Formation energy and volume per atom of crystals with the cubic perovskite structure that contain sulfur

This table covers 7 crystals with the cubic perovskite structure that contain sulfur. It gives their formation energy and volume per atom, calculated with PET-OMat-S. The program was UPET 0.3.1.

```
crystal  formation energy (eV/atom)  volume per atom (Å³)
YTiS3                        -1.260                20.385
LaFeS3                       -1.082                19.022
PrFeS3                       -0.938                18.921
YMnS3                        -0.933                19.361
NdFeS3                       -0.909                18.786
YFeS3                        -0.758                18.382
YCoS3                        -0.745                17.919
```

The formation energy and the volume per atom tend to move in opposite directions. A higher formation energy usually comes with a smaller volume per atom. An exception: YMnS3 has a higher formation energy than LaFeS3 (-0.933 eV/atom against -1.082 eV/atom). Its volume per atom is larger all the same (19.361 Å³ against 19.022 Å³).